Exercise: density of states near the Fermi level, lattice parameter a and density of crystals of space group P6/mmm that contain aluminium

This exercise uses calculated data for 6 crystals of space group P6/mmm that contain aluminium. The table gives density of states near the Fermi level, lattice parameter a and density, obtained with r2SCAN+SOC in the unnamed plane-wave code. The mean atomic mass is not a calculated result. It follows directly from the chemical formula.

```
crystal  mean atomic mass (u)  DOS within 0.2 eV of the Fermi level (states/eV per atom)  a (Å)  density (g/cm³)
Ta4Al3                 114.96                                                       0.71  5.108            11.54
Al3Mo4                  66.39                                                       0.55  4.999             7.42
Nb4Al3                  64.65                                                       0.85  5.181             6.40
Al2Mo                   49.97                                                       0.51  4.388             5.55
LaTiAl4                 49.12                                                       0.57  4.461             4.05
Ti4Al3                  38.92                                                       0.53  5.148             4.00
```

Of all the crystals, Ta4Al3 has the highest density, with 11.54 g/cm³. At the other end stands Ti4Al3, with 4.00 g/cm³. We rank the crystals twice, once by the mean atomic mass and once by the density. The two rankings are the same from top to bottom.